For 8 crystals of space group P3m1, the elastic constant C13, elastic constant C11, bulk modulus and elastic constant C44 given below were calculated with LDA using CP2K 2026.2.

| crystal | C13 (GPa) | C11 (GPa) | bulk modulus (GPa) | C44 (GPa) |
|---|---|---|---|---|
| B2AsN | 55 | 369.1 | 201.5 | 132.2 |
| GeSn2C | 44 | 129.2 | 80.5 | 39.2 |
| GaInP2 | 39 | 134.6 | 77.5 | 34.3 |
| Bi2SbS3 | 34 | 99.1 | 49.5 | 35.0 |
| SiGePbC | 28 | 185.0 | 91.8 | 43.4 |
| Ge3Pb | 28 | 103.7 | 57.0 | 30.1 |
| Ge2Sn | 27 | 117.5 | 60.0 | 36.7 |
| Ga4Se3S | 11 | 107.1 | 33.5 | 8.3 |

Among the crystals listed, B2AsN has the highest elastic constant C13, at 55 GPa, and Ga4Se3S the lowest elastic constant C13, at 11 GPa. Crystals with a higher bulk modulus generally have a higher elastic constant C13 as well. Take SiGePbC and GaInP2. The bulk modulus of SiGePbC is higher, 91.8 GPa against 77.5 GPa, but its elastic constant C13, 28 GPa, is lower than that of GaInP2, 39 GPa.